Each row holds one of 12 point defects in crystals that contain lead. The columns give the defect formation energy and gap between filled and empty levels, calculated with PBEsol in VASP.

```
crystal     crystal structure                                                       defect  defect formation energy (eV)  gap between filled and empty levels (eV)
GePbC2                   P3m1             C-on-Ge antisite (site 2 of 2), cell of 32 atoms                          3.34                                       0.0
BaTi2PbO6                P4mm                            Pb interstitial, cell of 31 atoms                          7.25                                       0.0
PbO2                     Pbcn                             H interstitial, cell of 25 atoms                         -1.52                                       0.0
SnPbTe2                P4/nmm  Pb-on-Te antisite (next to 5 Pb and 1 Sn), cell of 32 atoms                          1.95                                       0.0
Pb2TeS                   R-3m                            Li interstitial, cell of 29 atoms                         -0.34                                       0.0
Pb2TeSe                  P4mm         Pb vacancy (next to 2 Se and 4 Te), cell of 31 atoms                          2.10                                       0.0
Ge4PbO9                    C2                             H interstitial, cell of 29 atoms                          1.27                                       0.0
Pb2SeS                 P4/mmm                                  S vacancy, cell of 31 atoms                          2.11                                       0.0
SnPb4Se5                 R-3m            Sn-on-Pb antisite (site 1 of 2), cell of 30 atoms                          0.19                                       0.1
MgPb3S4                  R-3m                   S vacancy (next to 6 Pb), cell of 31 atoms                          2.03                                       0.3
MgZr2PbS6                Pmm2                                 Zr vacancy, cell of 29 atoms                          4.49                                       1.2
ZrTi2Pb3O9                 Cm            Zr-on-Ti antisite (5-fold site), cell of 30 atoms                         -0.59                                       2.1
```

These data show no clear dependence of the defect formation energy on the gap between filled and empty levels.